I calculated the band gap, ionisation energy and electron affinity of 9 films that contain zinc with HSE06, using VASP 6.6.1, and put the results in the table below. For the structures I used PBEsol relaxations done in advance, with a different method from the one used here.

| crystal | crystal structure | film | band gap (eV) | ionisation energy (eV) | electron affinity (eV) |
|---|---|---|---|---|---|
| SrZnTe2(110) | – | 9 Å, Zn at the surface | 0.8 | 6.1 | 5.394 |
| ZnCdSeS(11-20) | R3m | 8.1 Å | 2.9 | 6.5 | 3.637 |
| ZnCdTeSe(11-20) | R3m | 8.6 Å | 2.4 | 6.0 | 3.560 |
| MgZn3CdSe5(11-20) | R3m | 8.2 Å | 3.0 | 6.5 | 3.491 |
| MgZnO2(100) | Pmmn | 6.0 Å | 2.5 | 5.9 | 3.405 |
| ZnS(110) | zinc blende | 15.2 Å | 3.6 | 6.8 | 3.151 |
| Mg3ZnO4(010) | C2/m | 4.5 Å | 2.1 | 5.2 | 3.134 |
| MgZnHgTe3(11-20) | P3m1 | 4.5 Å | 2.8 | 5.9 | 3.053 |
| LaZnSbO(100) | – | 8 Å, Sb at the surface | 1.2 | 3.3 | 2.079 |

ZnS(110) has the largest band gap in the table at 3.6 eV, and SrZnTe2(110) has the smallest band gap at 0.8 eV. As a rough trend, the entries with a larger band gap also have a higher ionisation energy. One case that doesn't fit is MgZnO2(100) compared with SrZnTe2(110). The band gap of MgZnO2(100) is 2.5 eV and that of SrZnTe2(110) is 0.8 eV, but the ionisation energy of MgZnO2(100) (5.9 eV) is lower than the 6.1 eV of SrZnTe2(110).